## Work function and maximum atomic spin moment of films with (001) faces

This entry collects the work function and maximum atomic spin moment of 18 films with (001) faces. All values come from r2SCAN calculations run in VASP 6.6.1. The geometries are taken from an earlier relaxation carried out with PBEsol.

\begin{tabular}{lrrrr}
\hline
crystal & crystal structure & film & work function (eV) & max. spin moment of an atom (μB) \\
\hline
FeNi2(001) & P2/m & 6.0 Å & 5.066 & 3.1 \\
VO2(001) & rutile & 7.0 Å & 5.061 & 1.0 \\
MnFe2(001) & Fmmm & 11.9 Å & 4.986 & 2.6 \\
Co2Ni2PtRu(001) & – & 10 Å, Ru at the surface & 4.913 & 2.0 \\
Fe2CoPt(001) & Cmcm & 6.1 Å & 4.845 & 3.3 \\
MnAu2(001) & I4/mmm & 8.7 Å & 4.709 & 4.2 \\
FeB(001) & Pnma & 4.0 Å & 4.681 & 2.6 \\
MnS2(001) & Pa-3 & 10.9 Å & 4.639 & 3.2 \\
FeNi2Ru(001) & – & 9 Å, Ru at the surface & 4.596 & 2.9 \\
CoCu2(001) & I4/mmm & 22.0 Å & 4.537 & 1.9 \\
CoPd(001) & C2/m & 17.5 Å & 4.537 & 2.2 \\
Co3Ni2(001) & C2/m & 7.7 Å & 4.445 & 2.0 \\
FeCo(001) & P2/c & 8.0 Å & 4.345 & 3.0 \\
MnCu2Sn(001) & Cmcm & 8.6 Å & 4.340 & 4.1 \\
CrF2(001) & P2\_1/c & 11.8 Å & 4.327 & 3.8 \\
CrSb2(001) & Pnnm & 6.3 Å & 4.261 & 3.8 \\
FeSb2(001) & Pnnm & 4.7 Å & 4.116 & 2.4 \\
FeNi(001) & – & 8 Å, Fe at the surface & 4.114 & 3.1 \\
\hline
\end{tabular}

- No consistent pattern links the maximum atomic spin moment to the work function among these crystals.
- A mean maximum atomic spin moment of 3.5 μB is found for the 4 crystals that contain manganese, compared with 2.6 μB for all other entries.
- The maximum atomic spin moment ranges from 1.0 μB for VO2(001) to 4.2 μB for MnAu2(001).